Below are 11 crystals that contain selenium. We calculated their minimum optical phonon frequency and elastic constant C33 with PET-OMat-S, using UPET.

```
crystal	structure	min. optical phonon at Γ (cm⁻¹)	C33 (GPa)
Sc2Ni2SnSe	R3m	97	173.49
GaCuSeS	P3m1	52	119.95
Sn4Te2SeS	P4/mmm	-117	117.82
MgZn3Te2Se2	P3m1	19	87.98
Cu2HgSiSe4	I-4	40	75.50
Zn2HgTe2Se	I-4m2	28	59.61
Mn2TeSe	P-6m2	109	59.14
MgAl2Se4	I-42m	89	48.98
Pb8Te3Se4S	P3m1	14	45.92
Mg2HgTe2Se	I-4m2	31	44.62
ZnSnTeSe	R3m	17	4.39
```

The minimum optical phonon frequency does not tell you much about the elastic constant C33 here. We see no clear trend. The mean elastic constant C33 is 59.93 GPa for the 7 crystals that contain tellurium. It is 104.48 GPa for the remaining crystals. Sc2Ni2SnSe has the highest elastic constant C33 in the table, with 173.49 GPa. ZnSnTeSe has the lowest elastic constant C33, with 4.39 GPa. Look at the sign of each phonon frequency. The program prints an imaginary frequency as a negative value. Such a value shows that the structure is not stable in this form.